### Calculated density, formation energy and mean nearest-neighbour distance for crystals of space group Cm

Here are 18 crystals of space group Cm with their density, formation energy and mean nearest-neighbour distance. The values were calculated with PBEsol, using VASP. Unlike the other columns, the mean atomic mass is simply worked out from the formula and is not a computed result.

| crystal | mean atomic mass (u) | density (g/cm³) | formation energy (eV/atom) | mean nearest-neighbour distance (Å) |
|---|---|---|---|---|
| Y2ScAl8InN12 | 30.1 | 4.150 | -1.42 | 1.937 |
| Y3Al5N8 | 32.1 | 4.127 | -1.38 | 1.955 |
| ZrTi3Si8 | 38.3 | 4.362 | -0.67 | 2.497 |
| Al2Ga3InN6 | 38.5 | 5.465 | -0.78 | 1.929 |
| AlGa2InP3N | 48.5 | 4.312 | -0.31 | 2.160 |
| Li4AsP3Se8 | 51.7 | 4.321 | -0.52 | 2.397 |
| Al3B2SbAs4 | 52.4 | 4.306 | 0.07 | 2.273 |
| Cu2SnS3 | 57.0 | 4.818 | -0.31 | 2.290 |
| In2Cd3SnO8 | 58.1 | 6.763 | -1.36 | 2.108 |
| Ga2In2AsN3 | 60.8 | 6.359 | 0.02 | 2.091 |
| Al5GaSb4P2 | 62.8 | 4.015 | -0.19 | 2.517 |
| ZnCd3S4 | 66.4 | 4.725 | -0.66 | 2.424 |
| Al4GaSb5 | 78.6 | 4.473 | -0.11 | 2.662 |
| GaInAs2 | 83.6 | 5.466 | -0.24 | 2.512 |
| Ag2HgSiSe3O | 87.2 | 6.301 | -0.45 | 2.165 |
| Sc2Ge2Te4Se | 91.6 | 5.675 | -0.72 | 2.780 |
| Ga3In2Sb3As2 | 95.4 | 5.598 | -0.13 | 2.582 |
| ZnCd4Te5 | 115.3 | 5.827 | -0.38 | 2.739 |

The mean nearest-neighbour distance ranges from 1.929 Å for Al2Ga3InN6 up to 2.780 Å for Sc2Ge2Te4Se. On the whole, the mean atomic mass goes up with the mean nearest-neighbour distance: where the mean nearest-neighbour distance is larger, the mean atomic mass is mostly higher too. An example that does not fit is ZrTi3Si8, whose mean nearest-neighbour distance of 2.497 Å is larger than the 2.091 Å of Ga2In2AsN3, while its mean atomic mass, at 38.3 u, is lower than the 60.8 u of Ga2In2AsN3.